For a first look at films with (11-20) faces, the table shows the minimum direct gap and electron affinity of 7 of them, as calculated with PBEsol+D3(BJ) in GPAW 26.7.0. Keep in mind that the structures were first relaxed with PBE, and only then were the values calculated with another method.

| crystal | crystal structure | film | minimum direct gap (eV) | electron affinity (eV) |
|---|---|---|---|---|
| Cs2HF(11-20) | R-3m | 4.4 Å | 2.50 | 0.630 |
| AlH3(11-20) | R-3c | 11.2 Å | 1.99 | 4.882 |
| HgGeAsN(11-20) | P3m1 | 7.7 Å | 1.07 | 4.274 |
| GaInSb2(11-20) | P3m1 | 9.1 Å | 0.98 | 3.896 |
| Ga2InSb2As(11-20) | P3m1 | 8.8 Å | 0.74 | 4.016 |
| Sb(11-20) | R-3m | 6.6 Å | 0.48 | 4.293 |
| SiPbC2(11-20) | R3m | 6.8 Å | 0.26 | 3.718 |

Of all the crystals in the table, Cs2HF(11-20) has the largest minimum direct gap, 2.50 eV, and SiPbC2(11-20) has the smallest, 0.26 eV. If you compare the electron affinity with the minimum direct gap, no clear pattern shows up in this table.